Films that contain silver: ionisation energy, minimum direct gap, electron affinity and surface energy

The table covers 10 films that contain silver. Its columns give the ionisation energy, minimum direct gap, electron affinity and surface energy, computed with PBEsol in GPAW.

| crystal | crystal structure | film | ionisation energy (eV) | minimum direct gap (eV) | electron affinity (eV) | surface energy (J/m²) |
|---|---|---|---|---|---|---|
| Li2AgCl3(010) | Immm | 13.1 Å | 5.620 | 2.84 | 2.9 | 0.17 |
| BaAgBi(11-20) | P6_3/mmc | 4.9 Å | 3.684 | 0.80 | 2.9 | 0.64 |
| AgAsO2(001) | C2 | 18.9 Å | 5.175 | 2.35 | 2.9 | 0.33 |
| KAgBr2(10-10) | P-3m1 | 7.3 Å | 5.330 | 2.34 | 3.1 | 0.13 |
| Na2Ag3Cl5(010) | C2/m | 7.9 Å | 5.294 | 1.95 | 3.4 | 0.28 |
| Ag2Se(100) | Cmcm | 6.9 Å | 5.222 | 1.29 | 4.1 | 0.39 |
| AlGaAg2As2I2(100) | C2 | 12.3 Å | 5.050 | 1.00 | 4.1 | 0.42 |
| AgInTe2(11-20) | P3m1 | 9.1 Å | 5.164 | 0.89 | 4.3 | 0.19 |
| YAgTe2(100) | P-42_1m | 13.8 Å | 5.360 | 0.85 | 4.5 | 0.52 |
| RhAgO2(10-10) | P6_3/mmc | 7.9 Å | 4.730 | 0.35 | 4.6 | 1.12 |

Of all the crystals here, RhAgO2(10-10) has the highest surface energy: 1.12 J/m². At the other end sits KAgBr2(10-10), with 0.13 J/m². Crystals with a larger minimum direct gap tend to have a lower surface energy. The rule is not strict. AgAsO2(001) is an exception. Its minimum direct gap is larger than that of AgInTe2(11-20) (2.35 eV against 0.89 eV). Yet its surface energy is higher: 0.33 J/m² against 0.19 J/m².